Formation energy and lattice parameter a for a set of crystals of space group P-4m2 that contain phosphorus

Calculated with LDA in CP2K, the formation energy and lattice parameter a of 9 crystals of space group P-4m2 that contain phosphorus are collected in the table below.

| crystal | formation energy (eV/atom) | a (Å) |
|---|---|---|
| AlGa2AsP4 | -0.17 | 3.87 |
| Ga6AsP5 | -0.41 | 3.85 |
| In2SbP | -0.12 | 4.35 |
| Al2PN | -0.96 | 3.50 |
| Ga2PN | -0.42 | 3.53 |
| GaBP2 | -0.23 | 3.45 |
| In6AsP5 | -0.21 | 4.16 |
| In4Sb3P | -0.11 | 4.46 |
| Al6AsP5 | -0.61 | 3.86 |

Lattice parameter a and formation energy tend to rise together here, with some exceptions. One exception: Al6AsP5 has the larger lattice parameter a (3.86 Å against 3.45 Å for GaBP2), yet its formation energy (-0.61 eV/atom) is lower than that of GaBP2 (-0.23 eV/atom).